Electron affinity, minimum direct gap and ionisation energy of sheets that contain arsenic

This entry collects calculated values of the electron affinity, minimum direct gap and ionisation energy for 9 sheets that contain arsenic. All calculations were carried out in GPAW 26.7.0 at the HSE06@PBE level. All structures used here were previously relaxed with r2SCAN+D3(BJ).

| crystal | form | electron affinity (eV) | minimum direct gap (eV) | ionisation energy (eV) |
|---|---|---|---|---|
| As2O3 | 2 layers | 1.70 | 5.1 | 6.72 |
| As2Te3 | 2 layers | 4.03 | 1.0 | 4.91 |
| As2Se3 | 2 layers | 4.21 | 1.3 | 5.39 |
| B2AsN | 2 layers | 3.36 | 2.5 | 5.82 |
| GeAsSe | 3 layers | 3.62 | 2.6 | 6.11 |
| GeAs | single layer | 3.40 | 2.2 | 5.51 |
| AsPTe3 | 2 layers | 3.99 | 0.9 | 4.68 |
| As2S3 | 2 layers | 3.48 | 3.1 | 6.44 |
| SbAsO4 | 2 layers | 2.48 | 4.8 | 7.28 |

- Crystals with a higher ionisation energy tend, on the whole, to have a larger minimum direct gap as well.
- An exception is SbAsO4 compared with As2O3: its ionisation energy is higher, 7.28 eV against 6.72 eV, yet its minimum direct gap, 4.8 eV, is smaller than the 5.1 eV of As2O3.
- Among the crystals listed, As2O3 has the largest minimum direct gap, at 5.1 eV, and AsPTe3 the smallest, at 0.9 eV.